Screening crystals of three elements by formation energy, density of states near the Fermi level and mean nearest-neighbour distance

For each of 15 crystals of three elements, we calculated the formation energy, density of states near the Fermi level and mean nearest-neighbour distance with r2SCAN, using VASP.

```
crystal   structure  formation energy (eV/atom)  DOS within 0.2 eV of the Fermi level (states/eV per atom)  mean nearest-neighbour distance (Å)
TiCu6W         Pmm2                        0.15                                                      0.359                                2.526
Zn2Ge2Pb     I4/mmm                        0.15                                                      0.265                                2.706
RuRe2B2      P4/mbm                       −0.11                                                      0.558                                2.133
Zn4As2Se      P-6m2                       −0.28                                                      0.047                                2.376
MnCo2Ge     Heusler                       −0.31                                                      0.313                                2.463
CrCdTe2         R3m                       −0.35                                                      0.472                                2.748
NaSrHg2     Heusler                       −0.41                                                      0.825                                3.326
V2SiC          R-3m                       −0.48                                                      0.946                                2.165
In2SnSe4      I-4m2                       −0.49                                                      0.213                                2.704
Zr2InSi    P6_3/mmc                       −0.50                                                      0.540                                2.745
CsTaTe3    P6_3/mmc                       −0.75                                                      0.342                                3.041
HfNbIr6       Fm-3m                       −0.80                                                      0.483                                2.773
ThAlIr        P-62m                       −1.05                                                      0.534                                2.806
NbNCl        Pmn2_1                       −1.20                                                      0.346                                2.074
Ca2Cr2O5     P4/mmm                       −2.62                                                      0.300                                2.053
```

We see no consistent pattern linking density of states near the Fermi level to mean nearest-neighbour distance among these crystals. With almost equal density of states near the Fermi level, 0.342 states/eV per atom for CsTaTe3 and 0.346 states/eV per atom for NbNCl, the two crystals still differ clearly in mean nearest-neighbour distance: 3.041 Å and 2.074 Å.